## Crystals with the spinel structure: minimum direct gap, lattice parameter a and density

The minimum direct gap, lattice parameter a and density given here for 12 crystals with the spinel structure are computed values. They come from PBEsol calculations carried out with GPAW. The mean atomic mass is not a calculated result. It follows directly from the chemical formula.

```
crystal,minimum direct gap (eV),a (Å),mean atomic mass (u),density (g/cm³)
Y2CdSe4,0.494,11.602,87,5.16
In2HgS4,0.766,10.876,80,5.77
Cd2SnO4,0.156,9.166,58,7.03
ZnIn2O4,1.290,8.917,51,6.73
ZnRh2O4,0.810,8.525,48,7.19
Zn2SnO4,0.464,8.632,45,6.47
ZnGa2O4,2.503,8.391,38,6.04
Mg2SnO4,2.038,8.582,33,4.86
Zn2SiO4,2.515,8.162,32,5.44
ZnAl2O4,3.926,8.112,26,4.56
MgSc2O4,3.871,8.724,25,3.56
Mg2SiO4,4.880,8.098,20,3.52
```

The lattice parameter a of Y2CdSe4 is the largest in this set, at 11.602 Å. At the other end, Mg2SiO4 has a lattice parameter a of 8.098 Å. The mean atomic mass generally increases with the lattice parameter a. This holds for most, though not necessarily all, of the crystals. An example against the trend is MgSc2O4. Its lattice parameter a of 8.724 Å exceeds the 8.391 Å of ZnGa2O4. Its mean atomic mass of 25 u is nonetheless lower than that of ZnGa2O4, which is 38 u.